### Results on maximum shift of a host atom and outward shift of the neighbours for point defects in crystals that contain strontium

Calculations with the unnamed plane-wave code at the r2SCAN level have now been completed for 16 point defects in crystals that contain strontium, and the table gives their maximum shift of a host atom and outward shift of the neighbours.

```
crystal,crystal structure,defect,max. shift of a host atom (Å),mean outward shift of neighbours (Å)
SrN6,Fddd,"N vacancy (3-fold site), cell of 55 atoms",0.596,-0.58
SrLu2O4,Cmcm,"Lu-on-Sr antisite, cell of 28 atoms",0.263,-0.19
SrZnSbF,P4/nmm,"Zn-on-Sb antisite, cell of 32 atoms",0.151,-0.13
NaSrIn3P4,P-43m,"In-on-Na antisite, cell of 36 atoms",0.142,-0.11
Ba3SrMo4O16,P1,"Mo vacancy (site 3 of 4), cell of 23 atoms",2.120,-0.04
Sr4AlMoO8,Cmmm,"O vacancy (next to 1 Mo), cell of 27 atoms",0.091,-0.04
Sr2ZrCu2Se5,C2/m,"Cu vacancy, cell of 29 atoms",0.122,-0.03
SrCu4As2,R-3m,"Sr vacancy, cell of 27 atoms",0.113,-0.02
Sr3NbAl2O9,P-3m1,"Nb-on-Al antisite, cell of 45 atoms",0.129,0.04
Sr3Ir2O7,Ccce,"Ir vacancy, cell of 47 atoms",0.648,0.06
Sr2HfTiO6,I4/m,"Hf-on-Ti antisite, cell of 40 atoms",0.142,0.08
SrTiO3,cubic perovskite,"O vacancy, cell of 39 atoms",0.106,0.08
BaSrCd4P4,C2/m,"Cd vacancy (site 1 of 2), cell of 29 atoms",0.249,0.08
Sr2Fe2Se2OF2,I4/mmm,"Fe vacancy, cell of 35 atoms",0.179,0.10
SrMoO4,I4_1/a,"Sr vacancy, cell of 23 atoms",0.403,0.11
SrTaO3,cubic perovskite,"Sr-on-Ta antisite, cell of 40 atoms",0.153,0.15
```

- The largest maximum shift of a host atom in the table belongs to the Mo vacancy in Ba3SrMo4O16, at 2.120 Å, and the smallest to the O vacancy in Sr4AlMoO8, at 0.091 Å.
- As far as this table goes, knowing the maximum shift of a host atom says little about the outward shift of the neighbours.
- Averaged over the 3 crystals that contain molybdenum, the maximum shift of a host atom is 0.871 Å, compared with 0.230 Å for all others.